Using rVV10 as implemented in VASP 6.6.1, we computed the band gap and volume per atom of 10 crystals of space group P2_1/m, and the table shows them side by side. The mean atomic mass column is read off the formula, not computed in the runs.

| crystal | band gap (eV) | volume per atom (Å³) | mean atomic mass (u) |
|---|---|---|---|
| SnSeS | 0.5 | 25.4 | 76.6 |
| WMoTeS3 | 0.5 | 20.8 | 83.9 |
| NbMoTe4 | 0.0 | 27.1 | 116.5 |
| Al2Ni | 0.0 | 13.7 | 37.6 |
| Ge2TeS | 0.2 | 26.1 | 76.2 |
| Al2Cu | 0.0 | 14.7 | 39.2 |
| ZrS3 | 1.2 | 21.4 | 46.9 |
| Sn2Te | 0.0 | 38.0 | 121.7 |
| GeSnTe | 0.0 | 33.3 | 106.3 |
| ReWTeS3 | 0.0 | 20.6 | 99.0 |

In most rows, mean atomic mass and volume per atom move together: a higher mean atomic mass usually comes with a larger volume per atom. The rule does not hold for every pair. ReWTeS3 has a higher mean atomic mass than Ge2TeS (99.0 u against 76.2 u), yet a smaller volume per atom (20.6 Å³ against 26.1 Å³).